We calculated the Debye temperature and elastic constant C33 of 7 crystals of three elements. The calculations used PBEsol and were run in the unnamed code.

\begin{tabular}{lrrr}
\hline
crystal & structure & elastic Debye temperature (K) & C33 (GPa) \\
\hline
Co4SiGe3 & R3 & 488.39 & 341.0 \\
TaRhRu2 & P4/mmm & 449.07 & 423.7 \\
Nb3AlCu2 & P4/mmm & 397.66 & 254.7 \\
BaCu2S2 & I4/mmm & 306.18 & 126.2 \\
CuAg2Rh & P4/mmm & 297.24 & 186.2 \\
Ba3Ta2O8 & R-3m & 252.71 & 187.7 \\
CoAuSn4 & P4/mmm & 196.42 & 127.4 \\
\hline
\end{tabular}

The Debye temperature is highest for Co4SiGe3 (488.39 K) and lowest for CoAuSn4 (196.42 K). As a tendency, the elastic constant C33 is higher in crystals whose Debye temperature is higher. BaCu2S2 and Ba3Ta2O8 go against this. BaCu2S2 has a higher Debye temperature (306.18 K against 252.71 K), yet its elastic constant C33 is lower (126.2 GPa against 187.7 GPa).